Density of states near the Fermi level, density and mean nearest-neighbour distance of crystals that contain oxygen

Given below: density of states near the Fermi level, density and mean nearest-neighbour distance of 14 crystals that contain oxygen. All values were calculated with PBE+U, using the unnamed code.

| crystal | structure | DOS within 0.2 eV of the Fermi level (states/eV per atom) | density (g/cm³) | mean nearest-neighbour distance (Å) |
|---|---|---|---|---|
| Sr2TiTaO6 | P4/mmm | 0.21 | 6.42 | 2.1526 |
| NbWO4 | Cmmm | 0.50 | 8.11 | 2.0072 |
| Sr2TiCrO6 | P4/mmm | 0.38 | 5.17 | 2.1083 |
| Sr2TiMoO6 | P4/mmm | 0.22 | 5.48 | 2.1320 |
| Cu2SeO | P-6m2 | 0.69 | 6.86 | 2.3061 |
| Sr2ZrNbO6 | P4/mmm | 0.23 | 5.41 | 2.2147 |
| Ba2HfNbO6 | P4/mmm | 0.25 | 7.38 | 2.2428 |
| NbMoO4 | Cmmm | 0.56 | 6.03 | 1.9935 |
| FeO | rock salt | 0.70 | 5.83 | 2.1714 |
| TaNbO4 | Cmmm | 0.51 | 7.79 | 2.0317 |
| NbRuO4 | Cmmm | 0.57 | 6.23 | 2.0144 |
| CoO | rock salt | 2.30 | 6.39 | 2.1356 |
| MnInO3 | P6_3/mmc | 0.07 | 5.90 | 2.0181 |
| YTiO3 | cubic perovskite | 0.43 | 5.18 | 2.1100 |

There is no clear relation between the density and the density of states near the Fermi level of these crystals. Whether each of these crystals can actually be made is not established by the calculations, and some are known only on paper.